**Maximum atomic spin moment and distance to the site's neighbours of copper-doped crystals**

For 16 copper-doped crystals I computed maximum atomic spin moment and distance to the site's neighbours at the PBEsol level in the unnamed code. The table gives the values.

| crystal | crystal structure | defect | max. spin moment of an atom (μB) | mean distance to neighbours (Å) |
|---|---|---|---|---|
| GaFe6Bi | P-6m2 | Cu-doped, cell of 24 atoms | 2.3 | 2.64 |
| CaF2 | fluorite | Cu-doped, cell of 24 atoms | 0.7 | 2.28 |
| FeNi3 | Cu3Au type | Cu-doped, cell of 32 atoms | 2.9 | 2.48 |
| Ge3N4 | P6_3/m | Cu-doped, cell of 42 atoms | 0.8 | 1.88 |
| MnFeNi5Pt | Immm | Cu-doped, cell of 32 atoms | 3.2 | 2.48 |
| MnNi3 | Cu3Au type | Cu-doped, cell of 32 atoms | 3.1 | 2.49 |
| Ga2O3 | C2/m | Cu-doped, cell of 30 atoms | 0.8 | 1.88 |
| BaNiO3 | P6_3mc | Cu-doped, cell of 30 atoms | 0.4 | 1.93 |
| Ni8Ge | I4/mmm | Cu-doped, cell of 27 atoms | 0.3 | 2.47 |
| Al2NiO4 | spinel | Cu-doped, cell of 28 atoms | 1.6 | 1.97 |
| GaN | zinc blende | Cu-doped, cell of 32 atoms | 0.6 | 1.97 |
| FeNi6Pt | Fm-3m | Cu-doped, cell of 32 atoms | 3.0 | 2.53 |
| AlNi3 | Cu3Au type | Cu-doped, cell of 32 atoms | 0.2 | 2.50 |
| Mg2VO4 | spinel | Cu-doped, cell of 28 atoms | 0.7 | 2.13 |
| Co2Si | Pnma | Cu-doped, cell of 24 atoms | 0.4 | 2.52 |
| SiC | P3m1 | Cu-doped, cell of 70 atoms | 0.5 | 1.99 |

Comparing the distance to the site's neighbours with the maximum atomic spin moment, I find no consistent pattern. With distances to the site's neighbours of 2.48 Å and 2.50 Å, Cu-doped MnFeNi5Pt and Cu-doped AlNi3 are nearly alike in this respect, but not in maximum atomic spin moment, which is 3.2 μB and 0.2 μB.